Each row holds one of 8 niobium-doped crystals that contain nitrogen, together with its substitution energy and density of states near the Fermi level. The values come from PBEsol calculations run in the unnamed plane-wave code.

```
crystal     crystal structure                                                                defect  substitution energy (eV)  DOS within 0.4 eV of the Fermi level (states/eV per atom)
MoN                      Amm2   Nb-doped, −3% biaxial strain in the (10-10) plane, cell of 32 atoms                      -1.6                                                       0.50
ZrHfN                  Pmn2_1                                            Nb-doped, cell of 24 atoms                       0.5                                                       0.45
WMoN2                  Pmc2_1                                            Nb-doped, cell of 32 atoms                      -1.2                                                       0.41
ZrHf2Ti2N5               C2/m                                            Nb-doped, cell of 30 atoms                       1.2                                                       0.37
HfTi3CN3                  R3m  Nb-doped, +4.5% biaxial strain in the (0001) plane, cell of 32 atoms                       1.2                                                       0.37
TaMoN                  P4/nmm                                            Nb-doped, cell of 24 atoms                      -0.1                                                       0.29
Zr5C3N2                  R-3m                                            Nb-doped, cell of 30 atoms                       1.1                                                       0.26
YZrN2                    R-3m                                            Nb-doped, cell of 28 atoms                       1.5                                                       0.24
```

On the whole, substitution energy and density of states near the Fermi level move in opposite directions: where the substitution energy is higher, the density of states near the Fermi level tends to be lower. Against this tendency, Nb-doped ZrHf2Ti2N5 has a higher substitution energy than Nb-doped TaMoN (1.2 eV against -0.1 eV) but a higher density of states near the Fermi level (0.37 states/eV per atom against 0.29 states/eV per atom). Of the entries, 3 contain molybdenum. Their mean substitution energy is -1.0 eV, while the remaining crystals average 1.1 eV. Of all entries, Nb-doped YZrN2 has the highest substitution energy (1.5 eV) and Nb-doped MoN the lowest (-1.6 eV). Neutral defects only are considered here. Their energies count atoms as exchanged with the pure elements.